For 15 crystals of space group Amm2 that contain molybdenum, volume per atom, maximum zone-centre phonon frequency without LO shift, density and minimum optical phonon frequency were calculated with PET-OMat-S in UPET 0.3.1. The table sums up what came out.

```
crystal,volume per atom (Å³),"max. phonon at Γ, no LO shift (cm⁻¹)",density (g/cm³),min. optical phonon at Γ (cm⁻¹)
PtIrRuMo3,15.05,232,14.271,77.61
W3Mo2N5,10.28,572,13.136,56.79
Ni5IrWMo,12.43,255,12.784,101.09
Ta2Co3Mo3,14.53,246,11.806,-63.22
TaCo4Ni2Mo,11.83,282,11.058,108.88
TaW2MoP4,14.91,430,10.700,97.73
TaWMoP3,15.02,423,10.204,81.96
Ni5RhMo2,12.29,264,9.939,118.46
TaWMo2P4,14.89,430,9.489,114.09
Nb2Co3Mo3,14.57,268,9.264,-65.55
WMoSi2Ge2,14.48,352,9.195,140.77
Mo2SiGe3,14.90,313,8.132,144.24
Zr2Ru3MoSi3,15.38,413,7.990,107.20
VMoB2,9.74,708,7.179,241.96
ZrMoSi3Ge,15.40,300,6.183,126.92
```

The highest density in the table belongs to PtIrRuMo3, at 14.271 g/cm³, and the lowest to ZrMoSi3Ge, at 6.183 g/cm³. Sorting by density mostly sorts by minimum optical phonon frequency in reverse: crystals with a higher density generally show a lower minimum optical phonon frequency. Ni5IrWMo goes against this: its density is higher than that of Nb2Co3Mo3 (12.784 g/cm³ against 9.264 g/cm³), yet its minimum optical phonon frequency is higher (101.09 cm⁻¹ against -65.55 cm⁻¹). The phonon table follows the usual convention of writing imaginary frequencies as negative numbers. Any such entry means this form of the structure is not stable.